# Computed band gap and ionisation energy of some films with (001) faces that contain oxygen

The table below lists the band gap and ionisation energy of 8 films with (001) faces that contain oxygen, as calculated with HSEsol in VASP 6.6.1. All structures had first been relaxed with PBEsol, and the calculations were then done on them.

| crystal | crystal structure | film | band gap (eV) | ionisation energy (eV) |
|---|---|---|---|---|
| Mg4Sb2O(001) | I4/mmm | 14.4 Å | 0.4 | 4.6 |
| TaAlTeO3(001) | – | 10 Å, Te at the surface | 0.6 | 4.7 |
| SnSO(001) | P2_13 | 8.6 Å | 1.6 | 6.7 |
| TaAlSeO3(001) | – | 10 Å, Se at the surface | 1.9 | 6.6 |
| TiO2(001) | P4_2/mnm | 7.4 Å | 3.0 | 6.7 |
| HfGeO4(001) | P2/c | 4.9 Å | 4.3 | 7.0 |
| HfO2(001) | P2_1/c | 10.3 Å | 5.3 | 8.3 |
| BeO(001) | P4_2/mnm | 6.7 Å | 6.9 | 8.2 |

No crystal in the table exceeds HfO2(001) in ionisation energy, which reaches 8.3 eV there, and none falls below Mg4Sb2O(001), at 4.6 eV. By and large, ionisation energy and band gap rise together in this table, with a higher ionisation energy usually meaning a larger band gap. Not every pair fits, however. For SnSO(001) and TaAlSeO3(001) the ionisation energy is 6.7 eV and 6.6 eV, and the band gap is 1.6 eV and 1.9 eV, so the higher ionisation energy here goes with the smaller band gap.